Electron affinity, ionisation energy, surface energy and minimum direct gap of films that contain chlorine: calculated values

For 6 films that contain chlorine I computed the electron affinity, ionisation energy, surface energy and minimum direct gap with PBEsol in GPAW. The table gives the results.

\begin{tabular}{lrrrrrr}
\hline
crystal & crystal structure & film & electron affinity (eV) & ionisation energy (eV) & surface energy (J/m²) & minimum direct gap (eV) \\
\hline
LiCuBrCl(11-20) & P3m1 & 5.8 Å & 2.8 & 5.359 & 0.081 & 2.6 \\
Cs5Br4Cl(100) & I4/m & 22.6 Å & 1.4 & 5.459 & 0.131 & 4.1 \\
RbGeCl3(100) & P2\_1/m & 21.9 Å & 2.2 & 5.792 & 0.116 & 3.6 \\
AgBiSCl2(100) & Cmcm & 4.0 Å & 4.3 & 6.301 & 0.189 & 2.0 \\
Na5Br2Cl3(100) & C2/m & 4.5 Å & 1.9 & 6.535 & 0.194 & 4.7 \\
Na2BrCl(110) & P4/mmm & 8.7 Å & 1.9 & 6.548 & 0.144 & 4.6 \\
\hline
\end{tabular}

Crystals with a higher surface energy mostly have a higher ionisation energy as well. Compared with RbGeCl3(100), Cs5Br4Cl(100) has a higher surface energy (0.131 J/m² against 0.116 J/m²) and still an ionisation energy that is lower (5.459 eV against 5.792 eV). The highest surface energy I found is that of Na5Br2Cl3(100) (0.194 J/m²). The lowest surface energy is that of LiCuBrCl(11-20) (0.081 J/m²).